Fermi velocity and density of states near the Fermi level across crystals with the zinc-blende structure

This table covers 14 crystals with the zinc-blende structure. Their Fermi velocity and density of states near the Fermi level were calculated in FLEUR at the WC level. Structural relaxation was done separately, with PBEsol. The mean atomic mass column is taken from the formulas rather than computed.

| crystal | mean Fermi velocity (×10⁵ m/s) | DOS within 0.2 eV of the Fermi level (states/eV per atom) | mean atomic mass (u) |
|---|---|---|---|
| NiSe | 5.463 | 0.97 | 69 |
| BiAs | 6.075 | 0.47 | 142 |
| NiSb | 6.976 | 0.81 | 90 |
| CuSe | 5.463 | 0.78 | 71 |
| NbC | 5.389 | 0.49 | 52 |
| AlIn | 7.943 | 0.74 | 71 |
| FeSi | 2.006 | 1.54 | 42 |
| MnTe | 2.045 | 0.61 | 91 |
| PtGe | 9.435 | 0.43 | 134 |
| TaC | 6.906 | 0.36 | 96 |
| CuO | 2.827 | 1.15 | 40 |
| CuTe | 6.425 | 0.72 | 96 |
| CuS | 5.091 | 0.79 | 48 |
| TaGe | 3.887 | 0.81 | 127 |

- The highest density of states near the Fermi level in the table belongs to FeSi (1.54 states/eV per atom), the lowest to TaC (0.36 states/eV per atom).
- As the density of states near the Fermi level rises, the mean atomic mass mostly drops, though not in every case.
- TaGe runs against this trend: its density of states near the Fermi level is higher than that of NbC (0.81 states/eV per atom against 0.49 states/eV per atom), yet its mean atomic mass, at 127 u, is higher than the 52 u of NbC.